# Density of states near the Fermi level, surface energy and mean nearest-neighbour distance computed for films that contain tantalum

For 11 films that contain tantalum, the table reports the density of states near the Fermi level, surface energy and mean nearest-neighbour distance, computed at the PBEsol level in Quantum ESPRESSO 7.5.

```
crystal         crystal structure    film  DOS within 0.2 eV of the Fermi level (states/eV per atom)  surface energy (J/m²)  mean nearest-neighbour distance (Å)
TiTa(010)                    Cmmm  13.7 Å                                                        1.7                  2.285                               2.7317
ZrTa2(100)                 I4/mmm   8.4 Å                                                        1.4                  2.280                               2.7654
Ta2W(010)                    Fmmm   6.9 Å                                                        1.1                  2.946                               2.7349
TaWMo(100)                   Fmm2   7.9 Å                                                        1.0                  3.803                               2.6050
Ta5MoC6(100)                 C2/m   4.7 Å                                                        0.7                  3.711                               2.1543
Ta2VC3(001)                  Immm   4.6 Å                                                        0.7                  3.933                               2.1193
TaN(11-20)                WC type   7.3 Å                                                        0.5                  3.466                               2.1325
Ta3WN4(100)                  Imm2   5.8 Å                                                        0.5                  3.028                               2.0880
TaAs(11-20)               WC type  11.8 Å                                                        0.4                  2.288                               2.5847
TaNb3O8(100)                 Cmmm   6.9 Å                                                        0.4                  0.916                               1.9537
ZrTa2C3(10-10)              P-3m1  11.0 Å                                                        0.3                  3.948                               2.1147
```

The mean nearest-neighbour distance and the density of states near the Fermi level broadly increase together: where the mean nearest-neighbour distance is larger, the density of states near the Fermi level is usually higher. The tendency does not hold for TaAs(11-20) and Ta2VC3(001). Although the mean nearest-neighbour distance of TaAs(11-20) is larger (2.5847 Å compared with 2.1193 Å), its density of states near the Fermi level, 0.4 states/eV per atom, is lower than that of Ta2VC3(001), 0.7 states/eV per atom.